### Computed density, band gap and lattice parameter c for crystals of space group P-4m2 that contain sulfur

We calculated the density, band gap and lattice parameter c of 7 crystals of space group P-4m2 that contain sulfur with MS2 in VASP. The table collects the results.

| crystal | density (g/cm³) | band gap (eV) | c (Å) |
|---|---|---|---|
| Mg2SeS | 2.73 | 3.5 | 5.7823 |
| Zn2SeS | 4.80 | 2.0 | 5.5314 |
| CdZnS2 | 4.50 | 1.8 | 5.7194 |
| CdPbS2 | 5.28 | 1.4 | 6.3997 |
| Cd2SeS | 5.16 | 1.1 | 5.9949 |
| CdHgS2 | 6.09 | 0.5 | 5.8812 |
| Hg2SeS | 7.70 | 0.0 | 6.0514 |

CdPbS2 has the largest lattice parameter c in the table (6.3997 Å), and Zn2SeS has the smallest lattice parameter c (5.5314 Å). As a tendency, a higher density is found together with a larger lattice parameter c.

One exception is Mg2SeS, whose lattice parameter c (5.7823 Å) is larger than that of Zn2SeS (5.5314 Å) while its density (2.73 g/cm³) is lower than that of Zn2SeS (4.80 g/cm³). For Zn2SeS 5.5314 Å, Cd2SeS 5.9949 Å, Hg2SeS 6.0514 Å, where only one element changes down a group, each step increases the lattice parameter c.